The table lists the density, density of states near the Fermi level and volume per atom of 11 crystals of space group P-43m, which we calculate with PBEsol in Quantum ESPRESSO 7.5. The mean atomic mass follows from the formula alone and is not a result of the calculations.

| crystal | density (g/cm³) | DOS within 0.2 eV of the Fermi level (states/eV per atom) | mean atomic mass (u) | volume per atom (Å³) |
|---|---|---|---|---|
| In3BSb4 | 5.90 | 0.087 | 105.29 | 29.635 |
| Ga4SbN3 | 6.13 | 0.258 | 55.33 | 14.977 |
| Al3SbAs4 | 4.16 | 0.271 | 62.80 | 25.073 |
| Cu3AsS4 | 4.58 | 0.312 | 49.23 | 17.853 |
| AlP3N4 | 3.25 | 0.327 | 21.99 | 11.244 |
| B3SbN4 | 5.23 | 0.357 | 26.28 | 8.341 |
| KVCu3S4 | 3.68 | 0.465 | 45.44 | 20.481 |
| Mg3Cu3P4 | 3.70 | 0.468 | 38.74 | 17.384 |
| Ta3SiC4 | 9.89 | 0.542 | 77.37 | 12.993 |
| Tl4MoS4 | 7.18 | 0.591 | 115.75 | 26.757 |
| CrInF4 | 3.31 | 0.977 | 40.47 | 20.328 |

The density of states near the Fermi level ranges from 0.087 states/eV per atom for In3BSb4 to 0.977 states/eV per atom for CrInF4. Across the table, the mean atomic mass does not follow the density of states near the Fermi level in any clear way. The 4 crystals that contain antimony have a mean density of states near the Fermi level of 0.243 states/eV per atom, and the others one of 0.526 states/eV per atom.